### Lattice parameter a, maximum atomic spin moment and density of crystals of the CsCl type

The table lists the lattice parameter a, maximum atomic spin moment and density of 7 crystals of the CsCl type, calculated with r2SCAN+rVV10 in the unnamed code.

```
crystal  a (Å)  max. spin moment of an atom (μB)  density (g/cm³)
GdAg     3.627                               7.3             9.23
MnPt     3.102                               4.1            13.91
MnRu     2.984                               3.4             9.75
TiCo     2.979                               1.4             6.71
FeNi     2.833                               3.1             8.36
FeCo     2.828                               3.1             8.42
CoCu     2.803                               1.8             9.23
```

The maximum atomic spin moment mostly rises with the lattice parameter a: a larger lattice parameter a tends to come with a larger maximum atomic spin moment. The trend fails for TiCo against FeCo. With the larger lattice parameter a (2.979 Å against 2.828 Å), TiCo has the smaller maximum atomic spin moment (1.4 μB against 3.1 μB).